## Computed minimum direct gaps for a set of crystals of space group P-4m2

The table below lists the minimum direct gaps of 10 crystals of space group P-4m2, calculated with AM05 in Quantum ESPRESSO 7.5. The crystal structures used in these calculations had previously been relaxed with PBEsol. The mean atomic mass is determined by the formula of each crystal and is therefore independent of the calculations.

\begin{tabular}{lrr}
\hline
crystal & minimum direct gap (eV) & mean atomic mass (u) \\
\hline
Zn2TeSe & 0.99 & 84.3 \\
LuTaO4 & 2.89 & 70.0 \\
Al4Sb3As & 0.88 & 68.5 \\
Ga2AsP & 1.05 & 61.3 \\
HfSnO4 & 2.03 & 60.2 \\
ZrHfO4 & 4.33 & 55.6 \\
ZrTiS4 & 0.29 & 44.6 \\
Sc2AlInN4 & 1.76 & 36.0 \\
Al4AsP3 & 1.41 & 34.5 \\
ZrTiO4 & 2.46 & 33.8 \\
\hline
\end{tabular}

Within this set, the minimum direct gap offers no reliable guide to the mean atomic mass. Taking separately the 4 crystals that contain oxygen, one finds a mean minimum direct gap of 2.93 eV for them and of 1.06 eV for the rest.